Table of c-axis Drude plasma energies for crystals that contain carbon

Below you find the c-axis Drude plasma energies of 11 crystals that contain carbon. None of these values were measured. They were calculated with PBEsol in Quantum ESPRESSO 7.5. Note the mean atomic mass in the table. It depends only on the formula and is not a calculation result.

| crystal | structure | c-axis Drude plasma energy (eV) | mean atomic mass (u) |
|---|---|---|---|
| TiVCN | R3m | 4.2 | 31.21 |
| Ti2AsC | R-3m | 3.3 | 45.67 |
| Nb2MoCN2 | P-6m2 | 1.3 | 53.63 |
| HfSiCN | R3m | 5.5 | 58.15 |
| HfTiCN | P4/mmm | 6.1 | 63.09 |
| CrWCN | P3m1 | 5.0 | 65.46 |
| Zr2HfCN2 | P3m1 | 6.9 | 66.83 |
| HfTaC2 | P4/mmm | 6.9 | 95.87 |
| TaC | WC type | 4.7 | 96.48 |
| HfWC2 | P-3m1 | 4.1 | 96.59 |
| Hf3C2 | R-3m | 2.8 | 111.90 |

The table contains 6 crystals that contain hafnium. For these, the mean c-axis Drude plasma energy comes to 5.4 eV. For all others it comes to 3.7 eV. Next, compare the c-axis Drude plasma energy with the mean atomic mass. In this table, the two show no clear relation.